Crystals of space group I4/mcm: mean nearest-neighbour distance, density and formation energy

Listed below are 9 crystals of space group I4/mcm with their mean nearest-neighbour distance, density and formation energy, as computed with LDA in VASP 6.6.1. The mean atomic mass is not a result of the calculations. It follows from the chemical formula.

```json
[
  {"crystal": "SrTiO3", "mean nearest-neighbour distance (Å)": 2.068, "density (g/cm³)": 5.30, "mean atomic mass (u)": 36.70, "formation energy (eV/atom)": -3.6029},
  {"crystal": "Al2Cu", "mean nearest-neighbour distance (Å)": 2.487, "density (g/cm³)": 4.61, "mean atomic mass (u)": 39.17, "formation energy (eV/atom)": -0.1903},
  {"crystal": "CsHF2", "mean nearest-neighbour distance (Å)": 1.600, "density (g/cm³)": 4.33, "mean atomic mass (u)": 42.98, "formation energy (eV/atom)": -2.5181},
  {"crystal": "GaS", "mean nearest-neighbour distance (Å)": 2.447, "density (g/cm³)": 4.39, "mean atomic mass (u)": 50.89, "formation energy (eV/atom)": -0.5483},
  {"crystal": "PbTiO3", "mean nearest-neighbour distance (Å)": 2.087, "density (g/cm³)": 8.56, "mean atomic mass (u)": 60.61, "formation energy (eV/atom)": -2.6753},
  {"crystal": "InSbSe2", "mean nearest-neighbour distance (Å)": 2.890, "density (g/cm³)": 6.59, "mean atomic mass (u)": 98.63, "formation energy (eV/atom)": -0.0948},
  {"crystal": "CoSn2", "mean nearest-neighbour distance (Å)": 2.678, "density (g/cm³)": 9.48, "mean atomic mass (u)": 98.78, "formation energy (eV/atom)": -0.1655},
  {"crystal": "CsPbBr3", "mean nearest-neighbour distance (Å)": 3.054, "density (g/cm³)": 5.18, "mean atomic mass (u)": 115.96, "formation energy (eV/atom)": -1.5369},
  {"crystal": "CoPb2", "mean nearest-neighbour distance (Å)": 2.787, "density (g/cm³)": 13.39, "mean atomic mass (u)": 157.78, "formation energy (eV/atom)": 0.2157}
]
```

The mean nearest-neighbour distance is largest for CsPbBr3, at 3.054 Å, and smallest for CsHF2, at 1.600 Å. A larger mean nearest-neighbour distance tends to accompany a higher mean atomic mass, though not in every case. Al2Cu and PbTiO3 are one exception. Al2Cu has the larger mean nearest-neighbour distance of the two, 2.487 Å compared with 2.087 Å, while its mean atomic mass, 39.17 u, is lower than that of PbTiO3, 60.61 u.